# Calculated formation energy and mean nearest-neighbour distance of crystals of three elements

I used SevenNet 0.13.0 with SevenNet-0 to calculate the formation energy and mean nearest-neighbour distance of 8 crystals of three elements. The table collects the results. The column with the mean atomic mass is taken from the formula, not from the calculations.

```
crystal           formation energy (eV/atom)  mean atomic mass (u)  mean nearest-neighbour distance (Å)
TaNbV4 (F-43m)                       -0.0897                  79.6                                2.667
Si3Ge4Sn (P3m1)                       0.0318                  61.7                                2.455
Mn2TeS (C2/m)                        -0.2389                  67.4                                2.680
Fe2CoNi (Pmmm)                       -0.0474                  57.3                                2.515
Co3Ni4Ag (P2/m)                       0.1973                  64.9                                2.469
ZrHfN2 (P-6m2)                       -1.7176                  74.4                                2.283
In8Ag3Au (Pm-3m)                     -0.0993                 119.9                                2.907
Ga3PO7 (R3m)                         -2.0179                  32.0                                1.731
```

The formation energy ranges from -2.0179 eV/atom for Ga3PO7 to 0.1973 eV/atom for Co3Ni4Ag. In these data the mean nearest-neighbour distance shows no clear dependence on the formation energy.